# Crystals of space group P-4m2 compared by mean nearest-neighbour distance and Debye temperature

Below are mean nearest-neighbour distance and Debye temperature for 18 crystals of space group P-4m2. All values come from PET-OMat-S calculations run in UPET.

```
crystal      mean nearest-neighbour distance (Å)  elastic Debye temperature (K)
ZnSnN2                                     2.076                          452.8
ScAlN2                                     1.981                          624.4
TiNb3Co8                                   2.492                          501.1
Al2Ni3Cu3                                  2.506                          424.8
ScAlGa2N4                                  1.973                          595.2
InBN2                                      1.793                          626.7
MgSnN2                                     2.103                          489.3
MnCoPd3Pt3                                 2.741                          292.7
TiV3Cr8                                    2.506                          453.2
SiGeSn2                                    2.652                          271.7
TiV3Mn8                                    2.451                          416.1
NbPt2Mo5                                   2.586                          326.4
Fe3Co3Pb2C2                                2.110                          351.9
Mg2SeS                                     2.510                          289.9
Fe4Co2SiGe                                 2.444                          500.1
Al2CO                                      1.942                          855.9
TiSnS4                                     2.461                          308.5
CdZnS2                                     2.424                          278.8
```

- At 855.9 K, the Debye temperature of Al2CO is the highest in the table. At 271.7 K, that of SiGeSn2 is the lowest.
- Debye temperature and mean nearest-neighbour distance mostly change in opposite directions, with higher Debye temperatures going along with smaller mean nearest-neighbour distances.
- Al2Ni3Cu3 and CdZnS2 go against this. Al2Ni3Cu3 has the higher Debye temperature (424.8 K against 278.8 K), yet its mean nearest-neighbour distance, 2.506 Å, is larger than that of CdZnS2, 2.424 Å.
- Similar Debye temperature does not mean similar mean nearest-neighbour distance: ZnSnN2 and TiV3Cr8 have Debye temperatures of 452.8 K and 453.2 K, yet mean nearest-neighbour distances of 2.076 Å and 2.506 Å.

Calculations of this kind do not show whether all of these crystals can be made. Some exist only on paper.